This table holds densities of states near the Fermi level for 11 crystals of four elements. The calculations used revTPSS as implemented in VASP 6.6.1. All crystal structures had been relaxed with PBEsol before these calculations. The mean atomic mass is not a calculated result. It follows from the formula.

| crystal | structure | mean atomic mass (u) | DOS within 0.2 eV of the Fermi level (states/eV per atom) |
|---|---|---|---|
| Ga4AsPN2 | Pm | 52 | 0.1 |
| Si2GeSnN4 | I-4 | 38 | 0.1 |
| CaLiAlHg | F-43m | 69 | 0.2 |
| Sr2TiNbO6 | P4/mmm | 41 | 0.2 |
| Sr2HfRuO6 | I4/m | 55 | 0.3 |
| Al4Co2NiPt | P4/mmm | 60 | 0.4 |
| Sr2CoWO6 | Fm-3m | 51 | 0.4 |
| TaNbCN | P-6m2 | 75 | 0.5 |
| ZrTi2WN4 | P-3m1 | 53 | 0.5 |
| TiCo3Ir3Mo | P-4m2 | 112 | 0.6 |
| FeCoAuPd | Pmmm | 105 | 0.8 |

- The mean atomic mass of Ga4AsPN2 is 52 u, close to the 51 u of Sr2CoWO6. Yet the density of states near the Fermi level is 0.1 states/eV per atom for Ga4AsPN2 and 0.4 states/eV per atom for Sr2CoWO6.
- A higher mean atomic mass tends to go with a higher density of states near the Fermi level.
- Compare CaLiAlHg and Sr2CoWO6. CaLiAlHg has a higher mean atomic mass (69 u, against 51 u for Sr2CoWO6), but a lower density of states near the Fermi level (0.2 states/eV per atom, against 0.4 states/eV per atom).
- The 4 crystals that contain cobalt have a mean density of states near the Fermi level of 0.6 states/eV per atom. For the others, the mean is 0.3 states/eV per atom.

Some of these crystals exist only on paper. The calculations do not show whether they can all be made.